For 21 crystals of three elements, the table gives the density and volume per atom as calculated with r2SCAN in GPAW 26.7.0.

```
crystal      structure  density (g/cm³)  volume per atom (Å³)
Pb3Te2S         I4/mmm             7.83                 32.12
Ge3SnTe4          C2/m             6.31                 27.85
InAuBi    half-Heusler            10.82                 26.65
BaLiP            P-6m2             3.78                 25.65
InAgSe2         I4/mcm             6.65                 23.78
SrCu2Sb2        P4/nmm             6.77                 22.47
GaHgSe2           R-3m             8.13                 21.86
TlCu2Se2        I4/mmm             7.64                 21.29
Li3ICl2         I4/mmm             2.90                 20.83
AlInS3             R3c             4.04                 19.56
HfSnC2           P-4m2             8.29                 16.08
Si3SnC2             Cm             3.91                 16.06
Li2AgP        P6_3/mmc             4.04                 15.70
LiGa2Pd         P4/mmm             7.32                 14.34
W2Si3Ge           Aem2            10.46                 13.88
Al2RhRu           P2/m             8.04                 13.31
ZrHf3C4           Pmmm            11.05                 12.68
TaNb2B2         P4/mbm            10.18                 12.67
AlCu6Ir           R-3m            10.13                 12.30
TiNb3O8           Immm             5.52                 11.40
Al3BN4           P-43m             3.32                  9.25
```

Across the table, the density does not follow the volume per atom in any clear way. Density follows directly from two quantities: the mean atomic mass and the volume per atom. Expressing these in u and Å³ and multiplying their ratio by 1.6605 yields g/cm³. HfSnC2 and Si3SnC2 have nearly the same volume per atom (16.08 Å³ and 16.06 Å³), but their density differs clearly (8.29 g/cm³ against 3.91 g/cm³). Crystals that contain aluminium, 4 in number, reach a mean volume per atom of 13.61 Å³, while the others reach 19.72 Å³. Pb3Te2S has the largest volume per atom in the table (32.12 Å³), and Al3BN4 has the smallest volume per atom (9.25 Å³).